Crystals that contain barium, density of states near the Fermi level, density, volume per atom and formation energy

I calculated the density of states near the Fermi level, density, volume per atom and formation energy of 7 crystals that contain barium with MS-PBEl, using VASP, and collected the results in the table below.

\begin{tabular}{lrrrrr}
\hline
crystal & structure & DOS within 0.2 eV of the Fermi level (states/eV per atom) & density (g/cm³) & volume per atom (Å³) & formation energy (eV/atom) \\
\hline
BaAl2SnO6 & P4/mmm & 0.18 & 6.20 & 10.87 & -2.18 \\
BaGa2SnO6 & P4/mmm & 0.36 & 6.88 & 11.87 & -1.49 \\
Ba2WMoO6 & Fm-3m & 0.17 & 7.89 & 13.70 & -2.32 \\
BaSc2SnO6 & P4/mmm & 0.71 & 5.19 & 14.13 & -2.27 \\
BaRh2B2 & I4/mmm & 0.24 & 6.91 & 17.54 & -0.47 \\
BaPt2B2 & I4/mmm & 0.25 & 10.35 & 17.63 & -0.37 \\
BaIr2B2 & I4/mmm & 0.25 & 10.21 & 17.67 & -0.44 \\
\hline
\end{tabular}

The volume per atom ranges from 10.87 Å³ for BaAl2SnO6 up to 17.67 Å³ for BaIr2B2. As a rule, the volume per atom is larger where the density is higher, though not in every case. Against this tendency, the volume per atom of BaGa2SnO6 (11.87 Å³) is smaller than that of BaSc2SnO6 (14.13 Å³), although BaGa2SnO6 has a higher density (6.88 g/cm³ against 5.19 g/cm³). To get the density in g/cm³, I divide the mean atomic mass in u by the volume per atom in Å³ and multiply by 1.6605.